All values in the table are calculated results: the change in volume per atom and substitution energy of 11 point defects in crystals that contain sodium, obtained with SevenNet-0 in SevenNet.

\begin{tabular}{lrrrr}
\hline
crystal & crystal structure & defect & change in volume (\%) & substitution energy (eV) \\
\hline
Na5Li3 & Im-3m & Mg-doped, cell of 32 atoms & -1.57 & 0.21 \\
NaCrSe2 & R-3m & Cd-doped, cell of 28 atoms & -0.63 & 1.44 \\
Cs2NaInF6 & Fm-3m & Li-doped, cell of 40 atoms & -0.36 & 0.17 \\
K2NaInP2 & C2/c & Sn-doped, cell of 24 atoms & 0.29 & 0.20 \\
KNaTa2O6 & P4/mmm & N-doped, cell of 40 atoms & 0.60 & 4.67 \\
NaS2 & I-42d & Se-doped, cell of 24 atoms & 0.98 & 0.05 \\
Na2CdSiO4 & C222\_1 & Ge-doped, cell of 32 atoms & 1.55 & 3.33 \\
Na3PSe4 & P-42\_1c & Sb-doped, cell of 32 atoms & 1.57 & 0.05 \\
Na2SO4 & Fddd & F-doped, cell of 28 atoms & 2.80 & 0.54 \\
Na2PdC2 & P-3m1 & P-doped, cell of 30 atoms & 3.87 & 1.02 \\
Na2BiSbO4 & C2 & Cl-doped, cell of 32 atoms & 10.92 & 0.70 \\
\hline
\end{tabular}

- Comparing the substitution energy with the change in volume per atom does not show a clear pattern for these crystals.
- For the 4 crystals in the table that contain oxygen, the mean change in volume per atom comes to 3.97 %. For all the others it is 0.59 %.
- The change in volume per atom ranges from -1.57 % for Mg-doped Na5Li3 up to 10.92 % for Cl-doped Na2BiSbO4.

For these neutral defects, the energies assume that atoms are exchanged with the pure elements.